The data set covers 9 crystals that contain oxygen. For each crystal it gives minimum direct gap and effective electron mass, calculated with PBE using SIESTA. Before these calculations, all structures had been relaxed with PBEsol.

| crystal | minimum direct gap (eV) | electron mass (mₑ) |
|---|---|---|
| Y2HfGeO7 (Cm) | 4.4 | 0.50 |
| SnO2 (Pbcn) | 1.1 | 0.16 |
| LaNbSn2O6 (Fm-3m) | 1.3 | 0.27 |
| ZrHfTi2O8 (C222) | 2.2 | 0.73 |
| YScSi2O7 (C2) | 5.0 | 1.88 |
| SrHfGa2O6 (Imm2) | 3.1 | 0.49 |
| Mg3ScGaO6 (R3m) | 2.8 | 0.48 |
| LaYSc2O6 (P-3m1) | 3.3 | 0.95 |
| ZrHfO4 (R-3m) | 3.7 | 0.84 |

The effective electron mass ranges from 0.16 mₑ for SnO2 to 1.88 mₑ for YScSi2O7. Crystals with a larger minimum direct gap mostly have a larger effective electron mass as well.

Compare Y2HfGeO7 with LaYSc2O6. The minimum direct gap of Y2HfGeO7, 4.4 eV, is larger than the 3.3 eV of LaYSc2O6. The effective electron mass of Y2HfGeO7, 0.50 mₑ, is smaller than the 0.95 mₑ of LaYSc2O6. This goes against the tendency. A further case runs against the tendency. For SrHfGa2O6, the minimum direct gap is 3.1 eV, and for ZrHfTi2O8 it is 2.2 eV. The effective electron mass of SrHfGa2O6 is smaller, at 0.49 mₑ compared to 0.73 mₑ for ZrHfTi2O8. For the 3 crystals that contain yttrium, the effective electron mass averages 1.11 mₑ. For all others it averages 0.49 mₑ.